## The density and lattice parameter a of crystals of space group R-3m that contain tellurium

This table collects calculated values of density and lattice parameter a for 8 crystals of space group R-3m that contain tellurium. The calculations used optB88-vdW as implemented in VASP 6.6.1. The mean atomic mass in the table comes from the chemical formula, not from the calculations.

| crystal | density (g/cm³) | mean atomic mass (u) | a (Å) |
|---|---|---|---|
| BTe | 5.439 | 69 | 3.604 |
| AlSiTe | 3.660 | 61 | 4.025 |
| GeSb2Te4 | 6.134 | 118 | 4.323 |
| Sb2Te3 | 6.204 | 125 | 4.352 |
| GeBi2Te4 | 7.112 | 143 | 4.394 |
| Sn2TeSe | 6.094 | 111 | 4.410 |
| Pb2TeS | 7.740 | 144 | 4.433 |
| Pb2TeSe | 7.984 | 155 | 4.504 |

At 4.504 Å, the lattice parameter a of Pb2TeSe is the largest in the table. At the other end stands BTe, with 3.604 Å. As a rule, a larger lattice parameter a goes with a higher density, though the rule need not hold for every pair. The tendency does not hold for Sn2TeSe and Sb2Te3. Although the lattice parameter a is larger for Sn2TeSe, at 4.410 Å compared with 4.352 Å, its density of 6.094 g/cm³ is lower than the 6.204 g/cm³ of Sb2Te3.